### Distance to the site's neighbours, gap between filled and empty levels and change in volume per atom of point defects in crystals that contain oxygen: calculated values

For each of 6 point defects in crystals that contain oxygen, the distance to the site's neighbours, gap between filled and empty levels and change in volume per atom were calculated with PBEsol using VASP and are given in the table below.

```
crystal    crystal structure                      defect  mean distance to neighbours (Å)  gap between filled and empty levels (eV)  change in volume (%)
CdCu2SnO4               C2/m                      25% Zn                           1.8856                                       0.0                 2.436
AlGaO3                   R-3  Hg-doped, cell of 40 atoms                           2.2346                                       0.0                 2.844
MgZnAl4O8              F-43m  Cl-doped, cell of 28 atoms                           2.3769                                       0.0                 6.037
NaScO2                  R-3m  Pb-doped, cell of 28 atoms                           2.3271                                       0.1                 3.648
Sc2ZnSnO6                 R3                     8.33% N                           2.1693                                       0.5                 0.819
LaYAl2O6                Imm2  Sc-doped, cell of 40 atoms                           2.5912                                       3.8                −1.393
```

As a rule, the gap between filled and empty levels is smaller for the crystals whose change in volume per atom is larger. The tendency does not hold for Pb-doped NaScO2 and CdCu2SnO4 with 25% Zn. Although Pb-doped NaScO2 has the larger change in volume per atom, 3.648 % against 2.436 %, its gap between filled and empty levels of 0.1 eV is larger than the 0.0 eV of CdCu2SnO4 with 25% Zn.